Below you find the longitudinal speed of sound, Poisson's ratio and bulk modulus for 6 crystals of three elements. The numbers are calculated values. We used HISS in the unnamed code. No calculation is behind the mean atomic mass. You can read it off the formula.

<table>
<tr><th>crystal</th><th>structure</th><th>longitudinal speed of sound (km/s)</th><th>mean atomic mass (u)</th><th>Poisson's ratio</th><th>bulk modulus (GPa)</th></tr>
<tr><td>Be4CdTe5</td><td>I-4m2</td><td>4.446</td><td>78.65</td><td>0.247</td><td>58.2</td></tr>
<tr><td>BaMgSi3</td><td>I-4m2</td><td>4.350</td><td>49.18</td><td>0.387</td><td>52.7</td></tr>
<tr><td>CaGeO3</td><td>cubic perovskite</td><td>8.924</td><td>32.14</td><td>0.236</td><td>224.3</td></tr>
<tr><td>CsBaBr3</td><td>Pnma</td><td>2.355</td><td>101.99</td><td>0.310</td><td>14.2</td></tr>
<tr><td>HfCdN2</td><td>P3m1</td><td>5.473</td><td>79.73</td><td>0.328</td><td>194.2</td></tr>
<tr><td>Mg3ZnSi2</td><td>Pn-3m</td><td>6.821</td><td>32.41</td><td>0.200</td><td>62.2</td></tr>
</table>

Crystals with a higher Poisson's ratio tend to have a lower longitudinal speed of sound. Take BaMgSi3 and CsBaBr3. The Poisson's ratio of BaMgSi3 is higher, 0.387 against 0.310. But its longitudinal speed of sound is higher, 4.350 km/s against 2.355 km/s. The Poisson's ratio spans a range from 0.200 for Mg3ZnSi2 to 0.387 for BaMgSi3.